## Computed transverse speed of sound, volume per atom and longitudinal speed of sound for crystals of space group P-4m2

The table below has 7 crystals of space group P-4m2 in it. The columns are transverse speed of sound, volume per atom and longitudinal speed of sound. None of it is measured. It all comes from AM05 runs in VASP.

```
crystal  transverse speed of sound (km/s)  volume per atom (Å³)  longitudinal speed of sound (km/s)
InAlN2                               3.79                 12.77                                7.00
Cd2SeS                               1.83                 26.74                                3.85
Hg2SeS                               1.43                 27.51                                3.08
B2SbAs                               4.21                 15.70                                6.66
Mg2SeS                               2.53                 24.51                                5.24
Zn2SeS                               2.57                 20.94                                4.80
Zn2SO                                2.73                 15.28                                5.53
```

The volume per atom runs from 12.77 Å³ for InAlN2 up to 27.51 Å³ for Hg2SeS. Put the volume per atom next to the longitudinal speed of sound. Mostly, when one goes up, the other goes down.

The trend isn't perfect. Compare B2SbAs with Zn2SO. Volume per atom: 15.70 Å³ and 15.28 Å³. Longitudinal speed of sound: 6.66 km/s and 5.53 km/s. So B2SbAs has the larger volume per atom, but its longitudinal speed of sound is higher. Here's a series where just one element moves down its group: Zn2SeS 20.94 Å³, Cd2SeS 26.74 Å³, Hg2SeS 27.51 Å³. Each step raises the volume per atom. Average the volume per atom over the 4 crystals that contain selenium. You get 24.93 Å³. Over the rest, 14.58 Å³.